**Band gaps of crystals of space group C2**

Here we have calculated the band gaps for 15 crystals of space group C2, using r2SCAN as the method and VASP 6.6.1 as the program, and collected the results in a table. Before these calculations, the crystal structures had already been relaxed with a different method, PBEsol. The values of mean atomic mass are not outcomes of the calculations but follow from the formula of each crystal.

| crystal | mean atomic mass (u) | band gap (eV) |
|---|---|---|
| SiSe2 | 62.0 | 1.8 |
| InSbTe2Se | 114.2 | 0.0 |
| ScHf2AlO7 | 49.2 | 4.6 |
| LiAg3Pt2H4 | 72.5 | 0.0 |
| In2Au2Te3O3 | 105.4 | 0.0 |
| In2CuAuSn6 | 120.2 | 0.0 |
| AuAsP2O7 | 40.5 | 2.4 |
| HfSi3O8 | 32.6 | 5.7 |
| AuSbP2O7 | 44.8 | 2.3 |
| AuBiP2O7 | 52.7 | 3.7 |
| KCrP2O7 | 24.1 | 2.9 |
| Ta3Si5Ge | 84.0 | 0.0 |
| In2AgAuSn6 | 124.7 | 0.0 |
| CsRbSnI3Br3 | 106.4 | 0.6 |
| RhRu | 102.0 | 0.0 |

When only one element changes, moving down a group of the periodic table, we might expect a steady trend. In the series AuAsP2O7 2.4 eV, AuSbP2O7 2.3 eV, AuBiP2O7 3.7 eV, however, the band gap neither rises nor falls all the way. The mean atomic mass and the band gap generally move in opposite directions here: where the mean atomic mass is higher, the band gap is usually smaller.

An exception can be found in CsRbSnI3Br3 and LiAg3Pt2H4. With 106.4 u, CsRbSnI3Br3 has a higher mean atomic mass than LiAg3Pt2H4 with 72.5 u, yet its band gap (0.6 eV) is larger than the band gap of LiAg3Pt2H4 (0.0 eV). Likewise, ScHf2AlO7 and AuAsP2O7 do not follow the pattern. With 49.2 u, ScHf2AlO7 has the higher mean atomic mass, compared with 40.5 u for AuAsP2O7, and yet the band gap of ScHf2AlO7, which is 4.6 eV, is larger than that of AuAsP2O7, which is 2.4 eV. It can also help to split the table into groups. The 7 crystals that contain oxygen have a mean band gap of 3.1 eV, while the rest have a mean of 0.3 eV.

A calculation of this kind does not reveal whether each crystal can be made in practice, and some of the crystals here exist only on paper.